Formation energy, density and mean nearest-neighbour distance across crystals that contain silicon

Below are 8 crystals that contain silicon. For each one, the table gives formation energy, density and mean nearest-neighbour distance. The values come from LDA calculations in VASP.

<table>
<tr><th>crystal</th><th>structure</th><th>formation energy (eV/atom)</th><th>density (g/cm³)</th><th>mean nearest-neighbour distance (Å)</th></tr>
<tr><td>GaSi</td><td>zinc blende</td><td>0.3064</td><td>3.830</td><td>2.3969</td></tr>
<tr><td>Si3SnO8</td><td>P3</td><td>-2.7230</td><td>2.665</td><td>1.6346</td></tr>
<tr><td>SiGePb6O2</td><td>P4/mmm</td><td>-0.2555</td><td>9.845</td><td>2.6394</td></tr>
<tr><td>SnGeSiC</td><td>Cm</td><td>0.4282</td><td>5.405</td><td>2.1185</td></tr>
<tr><td>Ta2NbSi6</td><td>C222</td><td>-0.5891</td><td>8.114</td><td>2.5562</td></tr>
<tr><td>SiGeO4</td><td>I-4m2</td><td>-2.4929</td><td>4.795</td><td>1.7884</td></tr>
<tr><td>Si5PbN8</td><td>Pm</td><td>-0.9457</td><td>4.858</td><td>1.7559</td></tr>
<tr><td>Si5Ge2C3</td><td>R3m</td><td>0.4355</td><td>3.773</td><td>1.9706</td></tr>
</table>

SiGePb6O2 has the highest density, at 9.845 g/cm³. Si3SnO8 has the lowest, at 2.665 g/cm³. Crystals with a larger mean nearest-neighbour distance mostly have a higher density as well. The tendency does not hold for GaSi and Si5PbN8. The mean nearest-neighbour distance is 2.3969 Å for GaSi and 1.7559 Å for Si5PbN8. The density is 3.830 g/cm³ for GaSi and 4.858 g/cm³ for Si5PbN8, so lower for GaSi. Keep in mind that LDA usually underestimates volumes a little. The densities are therefore a little high.